This table gives calculated values of the volume per atom and effective electron mass for 12 crystals of space group C2/m. The calculations used r2SCAN as implemented in VASP 6.6.1. The mean atomic mass in the table is not a result of the calculations but follows directly from the chemical formula.

| crystal | volume per atom (Å³) | mean atomic mass (u) | electron mass (mₑ) |
|---|---|---|---|
| Sc2AlIn3N6 | 11.566 | 45 | 0.226 |
| Sc2AlAg3O6 | 12.845 | 45 | 0.561 |
| LuScSi2O7 | 12.049 | 35 | 2.289 |
| Pb2SO5 | 15.672 | 66 | 0.591 |
| LuYO3 | 13.165 | 62 | 0.817 |
| Y2Al3InN6 | 11.072 | 38 | 0.426 |
| YSc2AlN4 | 11.590 | 33 | 0.322 |
| YAl3O6 | 11.352 | 27 | 0.406 |
| Sc4InN5 | 11.715 | 36 | 0.416 |
| Sc5GaN6 | 11.164 | 32 | 0.276 |
| In2O3 | 13.268 | 56 | 0.185 |
| Mg2GeSn2O8 | 12.406 | 37 | 0.309 |

Crystals with a larger volume per atom tend to have a higher mean atomic mass as well. YSc2AlN4 and Y2Al3InN6 go against this tendency. The volume per atom of YSc2AlN4 is larger (11.590 Å³ against 11.072 Å³), while its mean atomic mass is lower: 33 u against 38 u. On average, the volume per atom is 12.965 Å³ for the 7 crystals that contain oxygen and 11.421 Å³ for the rest. The volume per atom ranges from 11.072 Å³ for Y2Al3InN6 to 15.672 Å³ for Pb2SO5.